# Table of ionisation energy, band gap and surface energy for films that contain antimony

In this exercise we look at 10 films that contain antimony. Their ionisation energy, band gap and surface energy were calculated with PBEsol, using Quantum ESPRESSO 7.5, and are listed in the table.

| crystal | crystal structure | film | ionisation energy (eV) | band gap (eV) | surface energy (J/m²) |
|---|---|---|---|---|---|
| AlGaSbP(11-20) | P3m1 | 16.4 Å | 4.583 | 0.384 | 0.4 |
| SrZn2SbAs(11-20) | P3m1 | 6.5 Å | 3.857 | 0.589 | 0.6 |
| In5SbAs4(100) | I-4m2 | 8.8 Å | 4.728 | 0.668 | 0.5 |
| AlIn4Sb3As2(010) | Cm | 8.9 Å | 4.793 | 0.876 | 0.5 |
| AlSb(10-10) | wurtzite | 15.0 Å | 4.846 | 0.928 | 0.5 |
| AlIn2SbAs2(11-20) | P3m1 | 8.6 Å | 4.948 | 0.970 | 0.5 |
| AlIn4Sb5(11-20) | R3m | 4.6 Å | 4.894 | 1.112 | 0.4 |
| GaAlSb2(11-20) | R3m | 4.3 Å | 4.991 | 1.159 | 0.5 |
| Al4GaSb2As3(11-20) | R3m | 4.2 Å | 5.362 | 1.547 | 0.5 |
| Al3In2SbAs4(11-20) | R3m | 4.2 Å | 5.351 | 1.615 | 0.5 |

Of all the crystals listed, Al3In2SbAs4(11-20) has the largest band gap (1.615 eV) and AlGaSbP(11-20) the smallest (0.384 eV). A higher ionisation energy mostly goes with a larger band gap in this table. Compare AlGaSbP(11-20) with SrZn2SbAs(11-20). The ionisation energy of AlGaSbP(11-20) is higher (4.583 eV against 3.857 eV), while its band gap is smaller (0.384 eV against 0.589 eV).